For this exercise we computed the distance to the site's neighbours and change in volume per atom of 8 point defects in crystals that contain sulfur with PBEsol, using VASP, and collected the results in the following table.

```
crystal     crystal structure                                          defect  mean distance to neighbours (Å)  change in volume (%)
CdS               zinc blende                       N-doped, cell of 32 atoms                             2.17                  -2.9
Cu2GeSe2S              Cmc2_1                       P-doped, cell of 36 atoms                             2.26                  -0.3
Rh3Pb2S2                 R-3m                       P-doped, cell of 28 atoms                             2.28                  -0.3
Ni3Sn2S2                 R-3m                      Se-doped, cell of 28 atoms                             2.29                   0.8
K3NaS2O8                P-3m1                      Sr-doped, cell of 42 atoms                             2.45                   3.0
Zn3SeS2                    Cm                                        8.33% Sb                             2.54                   2.2
La2SO2                  P-3m1  25% As, +3% biaxial strain in the (0001) plane                             3.09                   1.8
SrLa2Se2S2                 Cc                                         12.5% P                             3.14                   0.3
```

If you plot the distance to the site's neighbours against the change in volume per atom, most points follow a rising trend, so a larger change in volume per atom usually means a larger distance to the site's neighbours. Contrary to this tendency, Sr-doped K3NaS2O8 has a larger change in volume per atom than SrLa2Se2S2 with 12.5% P (3.0 % against 0.3 %), while its distance to the site's neighbours is smaller (2.45 Å against 3.14 Å). Of all the crystals here, Sr-doped K3NaS2O8 has the largest change in volume per atom (3.0 %), while N-doped CdS has the smallest (-2.9 %).